The following table collects calculated values of the band gap, mean nearest-neighbour distance and density for 10 crystals that contain phosphorus. Each value was obtained with r2SCAN, as implemented in GPAW 26.7.0.

| crystal | band gap (eV) | mean nearest-neighbour distance (Å) | density (g/cm³) |
|---|---|---|---|
| Sc2BeP2S (P-6m2) | 0.74 | 2.31 | 2.50 |
| Al3AsP2 (Imm2) | 1.82 | 2.39 | 2.83 |
| Al2AsP (R3m) | 1.74 | 2.40 | 3.05 |
| Al3As2P (P3m1) | 1.75 | 2.41 | 3.27 |
| AlGa2SbP2 (P3m1) | 0.33 | 2.42 | 4.18 |
| Zn2PBr (P3m1) | 0.26 | 2.36 | 4.19 |
| InBP2 (P3m1) | 0.00 | 2.13 | 4.29 |
| CoP2 (Pa-3) | 0.00 | 2.21 | 5.02 |
| BaInP (P6_3/mmc) | 0.00 | 2.99 | 5.21 |
| In3P2N (P3m1) | 0.00 | 2.36 | 5.25 |

The density and the band gap tend to move in opposite directions. The tendency does not hold for Al3As2P and Sc2BeP2S. Of the two, Al3As2P has the higher density, at 3.27 g/cm³ compared with 2.50 g/cm³. Its band gap, however, is larger: 1.75 eV compared with 0.74 eV.